Calculated maximum atomic spin moments for crystals of four elements

The table lists 11 crystals of four elements with their maximum atomic spin moments. We calculated these values with RPBE, using VASP. We used structures relaxed previously with PBEsol. Unlike the other columns, the mean atomic mass comes from the formula.

```json
[
  {"crystal": "Na2LiNi3O6", "structure": "P-1", "max. spin moment of an atom (μB)": 0.762, "mean atomic mass (u)": 27.08},
  {"crystal": "TiAlGa2O6", "structure": "R3", "max. spin moment of an atom (μB)": 0.849, "mean atomic mass (u)": 31.03},
  {"crystal": "MnAlIn2O6", "structure": "P-3m1", "max. spin moment of an atom (μB)": 3.382, "mean atomic mass (u)": 40.76},
  {"crystal": "KVAg2F6", "structure": "Fm-3m", "max. spin moment of an atom (μB)": 1.496, "mean atomic mass (u)": 41.98},
  {"crystal": "ScTa2VO8", "structure": "Imm2", "max. spin moment of an atom (μB)": 1.756, "mean atomic mass (u)": 48.82},
  {"crystal": "BaRu2PbO6", "structure": "I-42m", "max. spin moment of an atom (μB)": 1.193, "mean atomic mass (u)": 64.27},
  {"crystal": "CsTiICl2", "structure": "P4/mmm", "max. spin moment of an atom (μB)": 1.638, "mean atomic mass (u)": 75.72},
  {"crystal": "Ta5Cr2WN8", "structure": "C2/m", "max. spin moment of an atom (μB)": 0.819, "mean atomic mass (u)": 81.54},
  {"crystal": "Mn2NiAgSb2", "structure": "R3m", "max. spin moment of an atom (μB)": 4.031, "mean atomic mass (u)": 86.66},
  {"crystal": "MnCrIr6Si8", "structure": "R3", "max. spin moment of an atom (μB)": 1.739, "mean atomic mass (u)": 92.81},
  {"crystal": "LaCeCu2Sn2", "structure": "P-6m2", "max. spin moment of an atom (μB)": 0.703, "mean atomic mass (u)": 107.26}
]
```

No systematic dependence of the maximum atomic spin moment on the mean atomic mass appears in these data. The maximum atomic spin moment spans from 0.703 μB for LaCeCu2Sn2 to 4.031 μB for Mn2NiAgSb2.